Calculated minimum direct gap, density and formation energy of crystals of three elements

All minimum direct gap, density and formation energy values in the following table come from PBE+D3(BJ) calculations in CP2K 2026.2. The table covers 18 crystals of three elements.

```
crystal   structure  minimum direct gap (eV)  density (g/cm³)  formation energy (eV/atom)
Mg4CdO5        I4/m                      3.0            4.576                       −2.34
Na2ClF       P4/mmm                      5.2            2.299                       −2.26
AlBiO3          R3c                      2.8            8.450                       −2.15
SnSiO4           P2                      2.1            4.232                       −1.93
Ca2TeSe      P4/mmm                      1.6            4.187                       −1.91
Mg2Zn3O5      I-4m2                      1.3            4.425                       −1.86
AlAsO4       P3_221                      3.9            3.421                       −1.85
NaLi7O4       P-43m                      4.7            2.146                       −1.82
Cs3GaCl6      Fm-3m                      3.6            3.216                       −1.79
CaHgCl4       P-4m2                      1.7            4.105                       −1.59
LiBiO2         R-3m                      1.3            7.617                       −1.35
Zn3SO2         Imm2                      0.5            5.040                       −1.21
CsGaS2         C2/c                      3.1            3.528                       −1.19
Mg3TeSe2      P-3m1                      1.1            4.445                       −1.08
Cd3SeS2       I-4m2                      0.8            5.021                       −0.68
Zn3Te2Se       P3m1                      0.6            5.503                       −0.47
Ga3SbP2        Imm2                      0.6            4.735                       −0.30
Rb3LiGe4       Pnma                      0.9            3.649                       −0.26
```

The density ranges from 2.146 g/cm³ for NaLi7O4 up to 8.450 g/cm³ for AlBiO3. In most cases, the crystals whose density is higher are those whose minimum direct gap is smaller. Compare AlBiO3 with Rb3LiGe4: with density values of 8.450 g/cm³ and 3.649 g/cm³, the density of AlBiO3 is higher. Its minimum direct gap, however, is larger, at 2.8 eV against 0.9 eV. The same happens with Mg4CdO5 and Ca2TeSe. Although the density of Mg4CdO5 is higher than that of Ca2TeSe (4.576 g/cm³ and 4.187 g/cm³), the minimum direct gap of Mg4CdO5 is larger: 3.0 eV compared with 1.6 eV.